### Films with (001) faces, work function and density of states near the Fermi level

Below are 10 films with (001) faces with their work function and density of states near the Fermi level. All values were calculated in PySCF 2.15.1 at the revPBE level. All crystal structures had first been relaxed with PBEsol.

| crystal | crystal structure | film | work function (eV) | DOS within 0.2 eV of the Fermi level (states/eV per atom) |
|---|---|---|---|---|
| SmS(001) | rock salt | 5.7 Å | 1.965 | 2.50 |
| Y(001) | fcc | 7.5 Å | 2.755 | 2.35 |
| Hf2Ta3C5(001) | – | 11 Å, Hf at the surface | 3.136 | 0.31 |
| ScN(001) | rock salt | 11.2 Å | 3.366 | 0.01 |
| LaAs(001) | rock salt | 15.3 Å | 3.487 | 0.07 |
| TaC(001) | – | 11 Å, Ta at the surface | 3.515 | 0.34 |
| Ta(001) | Pm-3n | 8.5 Å | 3.634 | 1.44 |
| Al4Cu(001) | Immm | 7.0 Å | 3.926 | 0.43 |
| TaSi2(001) | I4/mmm | 16.3 Å | 4.209 | 0.29 |
| W2MoSi6(001) | Fmmm | 13.6 Å | 4.350 | 0.40 |

Of all entries, SmS(001) shows the highest density of states near the Fermi level (2.50 states/eV per atom) and ScN(001) the lowest (0.01 states/eV per atom). In this table the work function and the density of states near the Fermi level show no clear relation.